Calculations with r2SCAN+D3(BJ)+SOC in the unnamed plane-wave code give the minimum direct gap and mean nearest-neighbour distance of 14 crystals of two elements. The table collects the results. The mean atomic mass in the table was not computed. It is fixed by the chemical formula.

| crystal | minimum direct gap (eV) | mean atomic mass (u) | mean nearest-neighbour distance (Å) |
|---|---|---|---|
| SiO2 (P4_2/mnm) | 6.6 | 20.03 | 1.757 |
| BP (R-3m) | 2.8 | 20.89 | 1.860 |
| GeO2 (P4_2/mnm) | 2.6 | 34.88 | 1.875 |
| TiO2 (P4_2/mnm) | 2.2 | 26.62 | 1.945 |
| ZnO (zinc blende) | 1.1 | 40.69 | 1.965 |
| Sn3N4 (I-43d) | 0.6 | 58.88 | 2.049 |
| SnO2 (P4_2/mnm) | 1.9 | 50.24 | 2.053 |
| HfO2 (P4_2/mnm) | 4.5 | 70.16 | 2.081 |
| ZnS (zinc blende) | 2.8 | 48.72 | 2.322 |
| WS2 (R3m) | 1.7 | 82.65 | 2.404 |
| ZnSe (zinc blende) | 1.8 | 72.18 | 2.440 |
| SiSn (P6_3mc) | 0.6 | 73.40 | 2.590 |
| ZnTe (zinc blende) | 1.6 | 96.49 | 2.632 |
| MgTe (rock salt) | 2.7 | 75.95 | 2.953 |

Among these crystals, the mean nearest-neighbour distance of MgTe is largest, namely 2.953 Å. That of SiO2 is smallest, namely 1.757 Å. The mean nearest-neighbour distance and the mean atomic mass tend to rise together. Where the mean nearest-neighbour distance is larger, the mean atomic mass is mostly higher too. Not every pair follows this. ZnS has a mean nearest-neighbour distance of 2.322 Å, and Sn3N4 one of 2.049 Å. The mean atomic mass of ZnS is lower, however, at 48.72 u compared with 58.88 u. The same holds for SiSn and WS2. The mean nearest-neighbour distance of SiSn is 2.590 Å, and that of WS2 is 2.404 Å. Thus SiSn has the larger mean nearest-neighbour distance. Its mean atomic mass of 73.40 u is nevertheless lower than the 82.65 u of WS2. A single element changes in the series ZnO 1.965 Å, ZnS 2.322 Å, ZnSe 2.440 Å, ZnTe 2.632 Å, each time to the one below it. The mean nearest-neighbour distance goes up each time.